Calculated refractive index, volume per atom and band gap of crystals that contain lead

Here you find 13 crystals that contain lead with their refractive index, volume per atom and band gap, each calculated with PBEsol in the unnamed code.

| crystal | structure | long-wavelength refractive index | volume per atom (Å³) | band gap (eV) |
|---|---|---|---|---|
| BaHf2PbO6 | Imm2 | 2.32 | 14.28 | 3.556 |
| BaZr2PbO6 | Pmm2 | 2.34 | 14.55 | 3.364 |
| CaHf2PbO6 | Imm2 | 2.33 | 13.24 | 3.273 |
| PbBr2 | Pnma | 2.51 | 29.80 | 3.053 |
| Cs3RbPb4Br12 | Pm | 2.02 | 36.20 | 2.730 |
| MoPb2O5 | C2/m | 2.19 | 17.26 | 2.680 |
| RbPbBr3 | Pnma | 2.03 | 34.67 | 2.680 |
| TlPbI3 | Cmcm | 2.67 | 39.64 | 1.951 |
| BaPb3O4 | I4mm | 2.49 | 20.44 | 1.887 |
| Nb6PbO16 | Amm2 | 2.61 | 12.89 | 1.672 |
| PbTiO3 | cubic perovskite | 2.93 | 12.04 | 1.571 |
| Mg2PbTe2Se | Cm | 2.72 | 33.40 | 1.193 |
| Cd2Pb2Te3Se | P3m1 | 3.00 | 37.77 | 1.173 |

The refractive index and the band gap mostly move in opposite directions: where the refractive index is higher, the band gap is usually smaller. The tendency breaks for BaZr2PbO6 and RbPbBr3. With 2.34 against 2.03, the refractive index of BaZr2PbO6 is higher, yet its band gap (3.364 eV) is larger than that of RbPbBr3 (2.680 eV).

PbBr2 and BaPb3O4 have nearly the same refractive index (2.51 and 2.49) but clearly different band gaps: 3.053 eV and 1.887 eV. Cd2Pb2Te3Se has the highest refractive index in the table, 3.00, and Cs3RbPb4Br12 has the lowest, 2.02. The 3 crystals that contain bromine have a mean refractive index of 2.19. The others average 2.56.